A survey of change in volume per atom and distance to the site's neighbours in point defects in crystals that contain tellurium

The 10 point defects in crystals that contain tellurium in the table below are compared by their change in volume per atom and distance to the site's neighbours. Every entry is a calculated value, obtained with r2SCAN as implemented in the unnamed plane-wave code.

\begin{tabular}{lrrrr}
\hline
crystal & crystal structure & defect & change in volume (\%) & mean distance to neighbours (Å) \\
\hline
Li2ZrTeO6 & R3 & Cu-doped, cell of 40 atoms & 0.85 & 1.969 \\
Hf5Te4 & I4/m & Br-doped, cell of 27 atoms & -0.98 & 2.888 \\
SnTe & rock salt & Ge-doped, cell of 32 atoms & -2.61 & 2.926 \\
Ga4SnSb2Te & I-42m & I-doped, cell of 32 atoms & 2.18 & 2.980 \\
Ga2TeSe2 & I4\_1md & Sn-doped, cell of 40 atoms & 1.33 & 2.789 \\
Na2Cu2TeO6 & C2/m & N-doped, cell of 44 atoms & 0.37 & 1.928 \\
CuAgHgSnTe4 & I-4 & Pd-doped, cell of 40 atoms & 0.32 & 2.617 \\
InCuTe2 & I-42d & Bi-doped, cell of 32 atoms & 0.35 & 2.757 \\
GaFe2AgTe4 & I-42m & Rh-doped, cell of 32 atoms & -0.43 & 2.622 \\
HgZnTe2 & I-42d & Sb-doped, cell of 32 atoms & -0.30 & 2.664 \\
\hline
\end{tabular}

Among these crystals, I-doped Ga4SnSb2Te has the largest distance to the site's neighbours, at 2.980 Å, and N-doped Na2Cu2TeO6 the smallest, at 1.928 Å. The distance to the site's neighbours does not appear to follow the change in volume per atom in any recognisable way here. For the 3 members of the table that contain tin, the mean distance to the site's neighbours comes to 2.841 Å. The other crystals reach a mean of 2.517 Å.